PET-OMAD-S calculations in UPET give the volume per atom and formation energy shown below for 10 crystals of space group Cmmm.

```
crystal     volume per atom (Å³)  formation energy (eV/atom)
TiRe                        14.8                       -0.33
SrCaGa8                     20.1                       -0.41
Pt6Si2Ge                    15.6                       -0.63
HfSnSe4                     26.2                       -0.65
SrLaCu4Si4                  16.6                       -0.51
YVAl6                       16.7                       -0.24
MgAu3                       16.8                       -0.40
TaWAs4                      16.1                       -0.03
TaNb3C4                     11.0                       -0.65
Ag2PbPBr                    24.0                        0.09
```

The volume per atom and the formation energy show no clear relation in this table. Values of volume per atom run from 11.0 Å³ (TaNb3C4) up to 26.2 Å³ (HfSnSe4).